The volume per atom, maximum zone-centre phonon frequency without LO shift and formation energy of 15 crystals of space group Pm follow. They were calculated with UPET, using PET-OMat-S.

```
crystal      volume per atom (Å³)  max. phonon at Γ, no LO shift (cm⁻¹)  formation energy (eV/atom)
Na2H2NCl                     14.0                                3251.7                      -0.584
ZrSi5N8                      11.7                                1069.0                      -1.082
Al3In2B3N8                   10.0                                1049.2                      -0.539
Hf3SiGe2N8                   14.4                                 910.9                      -0.926
SiGe5N8                      12.3                                 909.3                      -0.270
Y4Sc2GaInN8                  13.1                                 586.4                      -1.299
Mn4RhIr3Si4                  14.0                                 442.8                      -0.560
NiPt7Si8                     14.9                                 416.4                      -0.639
Co2PdPtSi4                   13.5                                 407.1                      -0.577
Ti3PtSi3Ge                   16.2                                 374.0                      -0.468
AlAgTe2                      28.5                                 331.5                      -0.037
MnFe4Co                      11.3                                 307.1                       0.029
Co6NiRh                      11.3                                 273.0                       0.036
Ni2Cu3Ag                     12.4                                 267.2                       0.100
GaIn7Sb2As6                  30.5                                 221.8                      -0.195
```

The maximum zone-centre phonon frequency without LO shift ranges from 221.8 cm⁻¹ for GaIn7Sb2As6 to 3251.7 cm⁻¹ for Na2H2NCl. There is a negative tendency. Where the formation energy is higher, the maximum zone-centre phonon frequency without LO shift is mostly lower.

An exception: Na2H2NCl has a higher formation energy than Y4Sc2GaInN8 (-0.584 eV/atom against -1.299 eV/atom). Its maximum zone-centre phonon frequency without LO shift is higher all the same (3251.7 cm⁻¹ against 586.4 cm⁻¹). Na2H2NCl and Co2PdPtSi4 have nearly the same formation energy: -0.584 eV/atom and -0.577 eV/atom. Their maximum zone-centre phonon frequency without LO shift differs clearly: 3251.7 cm⁻¹ and 407.1 cm⁻¹. Split the table. The 6 crystals that contain nitrogen average 1296.1 cm⁻¹ in maximum zone-centre phonon frequency without LO shift. The others average 337.9 cm⁻¹.